# Caesium-doped crystals: change in volume per atom, distance to the site's neighbours and maximum gap near the Fermi level

r2SCAN calculations in VASP supply the change in volume per atom, distance to the site's neighbours and maximum gap near the Fermi level for the 19 caesium-doped crystals of this table.

```
crystal     crystal structure                      defect  change in volume (%)  mean distance to neighbours (Å)  max. gap near the Fermi level (eV)
Rb2ZnNiCl6              P-3m1  Cs-doped, cell of 30 atoms                   1.2                             3.62                                2.49
Ba5Ta4O15               P-3m1  Cs-doped, cell of 24 atoms                   1.0                             2.92                                3.42
RbScCdN2                P-4m2  Cs-doped, cell of 30 atoms                   1.0                             3.23                                0.65
RbYS2                    R-3m  Cs-doped, cell of 28 atoms                   1.1                             3.38                                2.72
K4ZnAsP                   R3m  Cs-doped, cell of 28 atoms                   1.9                             3.78                                1.17
CaClF                  P4/nmm  Cs-doped, cell of 24 atoms                   8.5                             2.84                                6.34
Rb2SnBr6                Fm-3m  Cs-doped, cell of 36 atoms                   0.9                             3.85                                2.45
RbNaH2                 P4/mmm  Cs-doped, cell of 32 atoms                   2.3                             2.89                                2.33
KMgF3        cubic perovskite  Cs-doped, cell of 35 atoms                   2.5                             2.90                                8.34
BaYAgTe3                 Cmcm  Cs-doped, cell of 36 atoms                   1.1                             3.78                                1.14
K2Ge2Pb2O7                P-3  Cs-doped, cell of 39 atoms                   2.1                             3.08                                3.53
K3TaO8                  I-42m  Cs-doped, cell of 24 atoms                   4.7                             2.89                                3.80
RbKH2                  P4/mmm  Cs-doped, cell of 32 atoms                   2.3                             3.10                                3.04
KH                  rock salt  Cs-doped, cell of 32 atoms                   2.9                             3.01                                3.59
KCl                 rock salt  Cs-doped, cell of 32 atoms                   2.7                             3.32                                5.76
Rb2TeBr6                Fm-3m  Cs-doped, cell of 36 atoms                   0.7                             3.88                                2.14
KSn2Cl5                I4/mcm  Cs-doped, cell of 32 atoms                   3.2                             3.54                                3.24
BaCu2S2                I4/mmm  Cs-doped, cell of 25 atoms                   2.0                             3.36                                1.03
KReO4                  I4_1/a  Cs-doped, cell of 24 atoms                   7.2                             2.99                                4.43
```

Of the crystals listed, Cs-doped KMgF3 has the largest maximum gap near the Fermi level, at 8.34 eV, and Cs-doped RbScCdN2 the smallest, at 0.65 eV. Crystals with a larger maximum gap near the Fermi level tend to have a larger change in volume per atom, though not in every case. Cs-doped Ba5Ta4O15 runs against this: its maximum gap near the Fermi level is larger than that of Cs-doped RbNaH2 (3.42 eV against 2.33 eV), yet its change in volume per atom is smaller (1.0 % against 2.3 %).